Formation energy, degree of spin polarisation near the Fermi level and maximum atomic spin moment of crystals of space group P-6m2

We have now calculated the formation energy, degree of spin polarisation near the Fermi level and maximum atomic spin moment for 17 crystals of space group P-6m2, using PBE in VASP, and the results are collected in the table.

```
crystal      formation energy (eV/atom)  degree of spin polarisation (%)  max. spin moment of an atom (μB)
La2ScFeO6                        -2.894                               13                              3.52
Sc2Fe2N3Cl3                      -0.650                               63                              3.48
Zr3Mn3Sn2                        -0.028                               11                              3.33
TaFeN2                           -0.449                               46                              3.03
Li2MnZnO4                        -1.657                              100                              2.91
FeNi9                             0.017                               80                              2.46
TaMnN2                           -0.546                               25                              2.45
Fe3W3Sn2                          0.283                                9                              2.34
GaFe6Sn                          -0.024                               24                              2.25
Mn3Al3IrSn                       -0.084                               32                              1.99
Nb3CrC2N2                        -0.554                               14                              1.91
Mn6SnBi                           0.246                                5                              1.80
Co3Ag5Ru2                         0.202                               15                              1.49
GaCo4Bi                           0.289                               59                              1.33
VTl2CS                            0.286                               75                              1.07
Cr3Co3Bi2                         0.477                               24                              0.89
Ca3TiAs2C                        -0.407                               11                              0.71
```

As a rough rule here, the higher the formation energy, the smaller the maximum atomic spin moment. A case that breaks the pattern is Fe3W3Sn2 next to Ca3TiAs2C. Its formation energy is higher, 0.283 eV/atom compared with -0.407 eV/atom, and still its maximum atomic spin moment is larger, 2.34 μB compared with 0.71 μB. A further exception is Zr3Mn3Sn2 compared with Nb3CrC2N2. Although the formation energy of Zr3Mn3Sn2 is higher (-0.028 eV/atom versus -0.554 eV/atom), its maximum atomic spin moment is larger (3.33 μB versus 1.91 μB). With a formation energy of 0.283 eV/atom for Fe3W3Sn2 and 0.286 eV/atom for VTl2CS, the two are close, yet the maximum atomic spin moment is 2.34 μB for Fe3W3Sn2 and 1.07 μB for VTl2CS.